# Mean nearest-neighbour distance, band gap and effective electron mass of crystals that contain tin

The following table summarizes the mean nearest-neighbour distance, band gap and effective electron mass of 6 crystals that contain tin, as calculated with the unnamed code at the rVV10 level. No calculation is involved in the mean atomic mass, which is fixed by the formula of each compound.

\begin{tabular}{lrrrrr}
\hline
crystal & structure & mean nearest-neighbour distance (Å) & band gap (eV) & electron mass (mₑ) & mean atomic mass (u) \\
\hline
SnPb5O6 & Pm & 2.2972 & 0.85 & 0.3 & 104.23 \\
CdSn5S6 & Pm & 2.6785 & 0.59 & 0.3 & 74.86 \\
ScGeSnSbSe2S3 & P3m1 & 2.7443 & 0.61 & 0.6 & 68.02 \\
Sn2O3 & C2/m & 2.1146 & 0.86 & 0.3 & 57.08 \\
MgSnO2 & P4mm & 2.0707 & 1.53 & 0.5 & 43.75 \\
FeSn2C6N6 & P-3 & 1.3762 & 3.22 & 1.5 & 29.96 \\
\hline
\end{tabular}

- The largest band gap in the table is found for FeSn2C6N6 (3.22 eV), and the smallest for CdSn5S6 (0.59 eV).
- A tendency for the mean nearest-neighbour distance to be smaller in crystals whose band gap is larger can be seen in the table.
- A deviation is observed for ScGeSnSbSe2S3 compared with CdSn5S6. Its band gap is larger (0.61 eV against 0.59 eV), but its mean nearest-neighbour distance (2.7443 Å) is larger than that of CdSn5S6 (2.6785 Å).